# Films with (100) faces, minimum direct gap, electron affinity and ionisation energy from calculation

For 8 films with (100) faces, minimum direct gap, electron affinity and ionisation energy were computed at the r2SCAN level using the unnamed plane-wave code and are summarized in the table.

```
crystal          crystal structure    film  minimum direct gap (eV)  electron affinity (eV)  ionisation energy (eV)
CaCu2O3(100)                  Pmmn   8.1 Å                      0.5                     3.8                     4.3
Zn2GeSnAs4(100)                I-4   5.7 Å                      0.2                     4.9                     5.1
AlIn2BN4(100)                  I-4  11.4 Å                      0.7                     4.8                     5.2
Zn2CdTe3(100)                I-4m2   4.4 Å                      2.4                     3.1                     5.5
MgAg2GeTe4(100)              I-42m  15.8 Å                      0.4                     5.3                     5.7
Lu4S5O(100)                     C2   9.8 Å                      3.2                     2.9                     5.8
HfO2(100)                 P4_2/nmc  14.1 Å                      4.4                     1.6                     6.0
Ag2HgGeSe4(100)              I-42m  11.8 Å                      1.1                     5.1                     6.1
```

A larger minimum direct gap is mostly accompanied by a smaller electron affinity. For Ag2HgGeSe4(100) and CaCu2O3(100) the trend does not hold: Ag2HgGeSe4(100) has the larger minimum direct gap (1.1 eV, 0.5 eV for CaCu2O3(100)), and its electron affinity of 5.1 eV is larger than the 3.8 eV of CaCu2O3(100). For the subset of 3 crystals that contain oxygen, the mean minimum direct gap is 2.7 eV. For the remaining crystals it is 1.0 eV.